## Band gaps for a set of crystals that contain zinc

For 14 crystals that contain zinc, the band gaps were calculated with RPBE, using VASP, and are given below. Before these calculations, all structures had been relaxed with PBE. Unlike the other columns, the mean atomic mass followed directly from the chemical formula.

```
crystal             band gap (eV)  mean atomic mass (u)
Li2ZnCd4Au (R3m)             0.00                    91
Mg2ZnGeO4 (P2/m)             1.68                    31
Zn2SiO4 (I4/mmm)             1.54                    32
Cu2ZnSnSe4 (I-42m)           0.00                    78
Zn3Cd2PbSe6 (Cm)             1.35                    92
SrZnPt (Ima2)                0.00                   116
ZnS (zinc blende)            2.19                    49
ZnCdIN (R3m)                 0.00                    80
NaZnSn (P6_3/mmc)            0.00                    69
Zn4SiGeSn2O12 (R3)           1.53                    40
ZnCd2Se2S (Cm)               0.96                    80
ZnS (wurtzite)               2.26                    49
MnZnPd2 (Pmmm)               0.00                    83
ZnS (P6_3mc)                 2.21                    49
```

Crystals with a larger band gap mostly had a lower mean atomic mass. Zn3Cd2PbSe6 and Cu2ZnSnSe4 went against this. With a band gap of 1.35 eV, Zn3Cd2PbSe6 exceeded Cu2ZnSnSe4, at 0.00 eV, yet the mean atomic mass of Zn3Cd2PbSe6 was 92 u and thus higher than the 78 u of Cu2ZnSnSe4. A further exception was found for ZnS (wurtzite) and Mg2ZnGeO4: ZnS (wurtzite) had the larger band gap (2.26 eV against 1.68 eV), yet its mean atomic mass was higher than that of Mg2ZnGeO4 (49 u against 31 u). Splitting the table into the 4 crystals that contain sulfur and the rest gave mean band gaps of 1.90 eV and 0.61 eV.